Elastic constant C44, elastic constant C12 and shear modulus of crystals of two elements

For 10 crystals of two elements, the elastic constant C44, elastic constant C12 and shear modulus were calculated with PBEsol in VASP. The results are listed in the table below.

| crystal | structure | C44 (GPa) | C12 (GPa) | shear modulus (GPa) |
|---|---|---|---|---|
| HgPd3 | Cu3Au type | 65 | 161.4 | 40.9 |
| Al3Rh | Cu3Au type | 53 | 112.9 | 52.3 |
| Zr3N4 | I-43d | 40 | 110.7 | 16.3 |
| RhW | P4/mmm | 208 | 105.7 | 171.0 |
| YAu2 | I4/mmm | 39 | 99.8 | 42.8 |
| TiAl | P-3m1 | 73 | 75.6 | 63.0 |
| CeO | rock salt | 60 | 66.7 | 87.7 |
| NiTe2 | Pa-3 | 38 | 63.0 | 40.8 |
| Si2Pb | P3m1 | 30 | 37.0 | 32.1 |
| Rb3Bi | Fm-3m | 11 | 10.1 | 5.4 |

There is a general tendency for the shear modulus to be higher where the elastic constant C44 is higher. The tendency does not hold for HgPd3 and Al3Rh. The elastic constant C44 of HgPd3, 65 GPa, is higher than that of Al3Rh, 53 GPa, but its shear modulus, 40.9 GPa, is lower than the 52.3 GPa of Al3Rh. The shear modulus is highest for RhW (171.0 GPa) and lowest for Rb3Bi (5.4 GPa).